**Crystals that contain silicon: computed electronic permittivities**

Below you find the electronic permittivities for 10 crystals that contain silicon. The numbers are calculated values. We used PBE+D3(BJ) in the unnamed code. Mean atomic mass comes straight from the chemical formula, not from the calculations.

```json
[
  {"crystal": "SiSe2", "structure": "Ibam", "electronic relative permittivity": 5.6, "mean atomic mass (u)": 62.0},
  {"crystal": "SiSeS", "structure": "P3m1", "electronic relative permittivity": 8.6, "mean atomic mass (u)": 46.4},
  {"crystal": "SiSnS4", "structure": "P-4m2", "electronic relative permittivity": 6.0, "mean atomic mass (u)": 45.8},
  {"crystal": "Si2SeS3", "structure": "Cm", "electronic relative permittivity": 4.5, "mean atomic mass (u)": 38.6},
  {"crystal": "SiGeS4", "structure": "P-4m2", "electronic relative permittivity": 5.8, "mean atomic mass (u)": 38.2},
  {"crystal": "GeSiC2", "structure": "P-6m2", "electronic relative permittivity": 9.2, "mean atomic mass (u)": 31.2},
  {"crystal": "SiS2", "structure": "Ibam", "electronic relative permittivity": 4.3, "mean atomic mass (u)": 30.7},
  {"crystal": "Mg2ZnSi3N6", "structure": "Cm", "electronic relative permittivity": 5.1, "mean atomic mass (u)": 23.5},
  {"crystal": "SiC", "structure": "P6_3mc", "electronic relative permittivity": 7.1, "mean atomic mass (u)": 20.0},
  {"crystal": "SiC", "structure": "wurtzite", "electronic relative permittivity": 7.0, "mean atomic mass (u)": 20.0}
]
```

GeSiC2 has the highest electronic permittivity in the table, at 9.2. SiS2 has the lowest electronic permittivity, at 4.3. In this table, the mean atomic mass and the electronic permittivity show no clear relation. The mean electronic permittivity is 7.8 for the 3 crystals that contain carbon. It is 5.7 for all the others.